**Volume per atom, longitudinal speed of sound and Poisson's ratio for a set of crystals of space group Cc: calculated values**

The following table contains 8 crystals of space group Cc. For each, the volume per atom, longitudinal speed of sound and Poisson's ratio were computed with MACE-MPA-0 in MACE.

| crystal | volume per atom (Å³) | longitudinal speed of sound (km/s) | Poisson's ratio |
|---|---|---|---|
| Ca2MgTe3 | 41.281 | 3.5 | 0.3791 |
| Li2HgSiTeSe3 | 26.802 | 3.0 | 0.3129 |
| ScInO3 | 12.229 | 6.5 | 0.3092 |
| ZrTiN2O | 11.951 | 7.3 | 0.3080 |
| BaGa2O4 | 16.534 | 4.9 | 0.3014 |
| GaSbSe3 | 29.993 | 2.5 | 0.2905 |
| ScAl2N3 | 11.536 | 8.8 | 0.2830 |
| GeSe4C | 28.637 | 2.4 | 0.2770 |

In general, the volume per atom is smaller where the longitudinal speed of sound is higher, with some exceptions. The tendency does not hold for Ca2MgTe3 and GeSe4C: with 3.5 km/s the longitudinal speed of sound of Ca2MgTe3 is higher than the 2.4 km/s of GeSe4C, while the volume per atom of Ca2MgTe3, 41.281 Å³, is larger than that of GeSe4C, 28.637 Å³. The mean longitudinal speed of sound is 2.6 km/s for the 3 crystals that contain selenium and 6.2 km/s for all other crystals in the table.